## Outward shift of the neighbours and maximum shift of a host atom of yttrium vacancies in crystals that contain yttrium: calculated values

For 18 yttrium vacancies in crystals that contain yttrium, the outward shift of the neighbours and maximum shift of a host atom given here were obtained from calculations with MACE-MPA-0, performed in MACE 0.3.16.

| crystal | crystal structure | defect | mean outward shift of neighbours (Å) | max. shift of a host atom (Å) |
|---|---|---|---|---|
| YInN2 | R-3m | Y vacancy, cell of 27 atoms | 0.18 | 0.18 |
| Y3ZnTlP4 | P-43m | Y vacancy, cell of 35 atoms | 0.23 | 0.29 |
| LiYGa4 | P-6m2 | Y vacancy, cell of 35 atoms | −0.10 | 0.20 |
| Th3Y | Cu3Au type | Y vacancy, cell of 31 atoms | −0.02 | 0.02 |
| YSc3Al2N6 | P3m1 | Y vacancy, cell of 47 atoms | 0.09 | 0.10 |
| LuYCo4 | F-43m | Y vacancy, cell of 23 atoms | −0.07 | 0.56 |
| YNiO3 | Pnma | Y vacancy, cell of 39 atoms | 0.15 | 0.18 |
| Y2ScAlO6 | R-3 | Y vacancy, cell of 39 atoms | 0.23 | 0.42 |
| YScO3 | C2/m | Y vacancy, cell of 29 atoms | 0.15 | 0.25 |
| Y2Se3 | – | Y vacancy, sheet, cell of 34 atoms | −0.01 | 0.20 |
| LaYO3 | P3m1 | Y vacancy, cell of 29 atoms | 0.46 | 1.29 |
| Y3Sc4InN8 | Pm | Y vacancy (site 3 of 3), cell of 31 atoms | 0.11 | 0.17 |
| YTaO4 | P2/c | Y vacancy, cell of 23 atoms | 0.27 | 0.82 |
| Y2Sc4O9 | R3 | Y vacancy (7-fold site), cell of 59 atoms | 0.30 | 0.47 |
| YAl2N3 | P-3m1 | Y vacancy, cell of 23 atoms | 0.06 | 0.07 |
| Y2TaNbO8 | P2 | Y vacancy (site 2 of 2), cell of 23 atoms | 0.27 | 0.81 |
| Y4TeSe2 | R-3m | Y vacancy (6-fold site), cell of 27 atoms | −0.07 | 0.09 |
| LaYAl2O6 | R32 | Y vacancy, cell of 39 atoms | 0.30 | 0.30 |

The table shows a tendency for the maximum shift of a host atom to increase along with the outward shift of the neighbours, such that crystals with a larger outward shift of the neighbours mostly have a larger maximum shift of a host atom. The Y vacancy in YInN2 and the Y vacancy in LuYCo4 do not follow the tendency. The outward shift of the neighbours is 0.18 Å for the Y vacancy in YInN2 and −0.07 Å for the Y vacancy in LuYCo4, so larger for the Y vacancy in YInN2, while the maximum shift of a host atom of the Y vacancy in YInN2 (0.18 Å) is smaller than that of the Y vacancy in LuYCo4 (0.56 Å). The values of the maximum shift of a host atom span the interval between 0.02 Å, found for the Y vacancy in Th3Y, and 1.29 Å, found for the Y vacancy in LaYO3.